Using PBEsol in Quantum ESPRESSO, we calculate the ionisation energy, minimum direct gap and electron affinity for each of 9 films that contain scandium. The table shows the values. These calculations start from structures that we relax beforehand with PBE.

| crystal | crystal structure | film | ionisation energy (eV) | minimum direct gap (eV) | electron affinity (eV) |
|---|---|---|---|---|---|
| ScInN2(11-20) | R-3m | 9.9 Å | 4.326 | 0.4 | 3.9 |
| La2YSc2InN6(010) | – | 7 Å, La at the surface | 2.078 | 0.4 | 1.7 |
| CaSc2CO2(100) | I4/mmm | 3.9 Å | 2.399 | 0.6 | 1.8 |
| Sc2AlN3(010) | Immm | 8.9 Å | 3.914 | 0.6 | 3.3 |
| Y3Sc2InN6(010) | – | 7 Å, Y at the surface | 3.374 | 0.7 | 2.7 |
| ScAgS2(11-20) | R3m | 7.5 Å | 5.823 | 1.7 | 4.1 |
| ScB2N3(110) | C2/m | 7.6 Å | 4.996 | 2.2 | 2.9 |
| ScTaO4(001) | P2/c | 10.3 Å | 6.744 | 3.3 | 3.4 |
| ScAlO3(001) | Pnma | 9.9 Å | 6.389 | 3.5 | 2.9 |

Sorting the rows by ionisation energy shows that the minimum direct gap mostly grows along with it, so a higher ionisation energy tends to mean a larger minimum direct gap. The tendency does not hold for ScInN2(11-20) and CaSc2CO2(100). Although ScInN2(11-20) has the higher ionisation energy of the two, 4.326 eV against 2.399 eV, its minimum direct gap of 0.4 eV is smaller than the 0.6 eV of CaSc2CO2(100). Averaged over the 3 crystals that contain indium, the minimum direct gap is 0.5 eV, against 2.0 eV for the remaining crystals.